In this example, 13 crystals of space group I4mm are compared. Their elastic constant C13 and formation energy were calculated with PET-OMAD-S, using UPET.

```
crystal,C13 (GPa),formation energy (eV/atom)
Ba3Zr2Te3S4,26.18,-1.538
Mg4PbSe2S3,28.55,-1.159
Cs2PbI5Br,8.25,-1.029
Cs2GeI5Br,8.56,-1.010
ZrTi3Ge2,76.72,-0.728
MgGa3Pt,50.01,-0.440
VW3Si7Ge,94.77,-0.415
ZrW3Si7Ge,105.59,-0.375
SrMg2ZnIn,30.59,-0.232
AlCuRu,166.85,-0.183
Cu2AgAuSn2,76.43,-0.051
GaCuRu,168.42,-0.027
GaCuAg,98.04,-0.025
```

Of all crystals in the table, GaCuAg has the highest formation energy, −0.025 eV/atom, while Ba3Zr2Te3S4 has the lowest formation energy, −1.538 eV/atom. In general, the elastic constant C13 tends to be higher where the formation energy is higher. This is a tendency, not a strict rule. The trend does not hold everywhere. Compared with ZrTi3Ge2, SrMg2ZnIn has a higher formation energy (−0.232 eV/atom against −0.728 eV/atom), but its elastic constant C13 is lower (30.59 GPa against 76.72 GPa). A mean formation energy of −0.071 eV/atom is found for the 4 crystals that contain copper, and one of −0.770 eV/atom for all the others.